# Formation energy, maximum zone-centre phonon frequency without LO shift and density of crystals that contain lithium

For 10 crystals that contain lithium, the table gives the formation energy, maximum zone-centre phonon frequency without LO shift and density as calculated with MACE-MPA-0 in MACE 0.3.16. The calculations do not produce the mean atomic mass, which follows from the chemical formula.

| crystal | structure | formation energy (eV/atom) | max. phonon at Γ, no LO shift (cm⁻¹) | mean atomic mass (u) | density (g/cm³) |
|---|---|---|---|---|---|
| Li2CO3 | P6_3/mcm | −1.9932 | 1369.58 | 12.31 | 2.4 |
| LiH | rock salt | −0.4748 | 666.32 | 3.97 | 0.8 |
| LiBSe2 | R3m | −0.3075 | 663.88 | 43.92 | 3.9 |
| Li6AgBiO6 | R-3m | −1.5689 | 579.31 | 32.46 | 4.9 |
| LiNbS3 | R-3c | −0.8317 | 382.67 | 39.21 | 3.3 |
| LiMg2P2 | I4/mmm | −0.4249 | 320.09 | 23.50 | 2.1 |
| LiIn7 | P-6m2 | −0.0452 | 283.38 | 101.34 | 6.5 |
| Li3SeS2 | P4/mmm | −0.7255 | 260.20 | 27.32 | 2.9 |
| CaLiIn2 | F-43m | −0.3102 | 245.30 | 69.16 | 4.8 |
| KLiSn4Br10 | I422 | −1.1062 | 178.43 | 82.49 | 4.2 |

In most cases, the crystal with the higher maximum zone-centre phonon frequency without LO shift has the lower mean atomic mass. The tendency does not hold for LiBSe2 and LiMg2P2. With a maximum zone-centre phonon frequency without LO shift of 663.88 cm⁻¹, LiBSe2 exceeds LiMg2P2 (320.09 cm⁻¹) in this respect, but its mean atomic mass of 43.92 u is higher than that of LiMg2P2, which is 23.50 u.